# Calculated band gap and effective electron mass for crystals that contain nitrogen

Calculations with PBE in CP2K 2026.2 were carried out for 12 crystals that contain nitrogen, and the resulting band gap and effective electron mass are collected in the table. All structures were relaxed with PBEsol before these calculations were carried out.

```
crystal       structure  band gap (eV)  electron mass (mₑ)
Sn3N4             I-43d           0.52                0.14
Ge3Sn3N8            P-6           0.90                0.18
YSc2AlGa4N8       I-4m2           1.76                0.25
Al4InBN6             Cm           2.47                0.34
Al7BN8             P3m1           4.08                0.38
AlBN2             P-4m2           3.06                0.42
Hf2AgN3            R-3m           1.72                0.44
ScInN2             P2/m           1.58                0.45
B2PN                 Cm           0.89                0.47
Y3Al2GaIn2N8         Cm           1.32                0.50
YScN2              P3m1           1.30                0.71
YSc3B2N6             Cm           2.09                1.28
```

The largest effective electron mass in the table is found for YSc3B2N6 (1.28 mₑ), and the smallest effective electron mass for Sn3N4 (0.14 mₑ). No clear relation between effective electron mass and band gap is seen in this table. A mean effective electron mass of 0.69 mₑ is obtained for the 4 crystals that contain yttrium, compared with 0.35 mₑ for the others. Not all of these crystals are necessarily accessible in practice. Such calculations cannot show this, and some of the structures are hypothetical.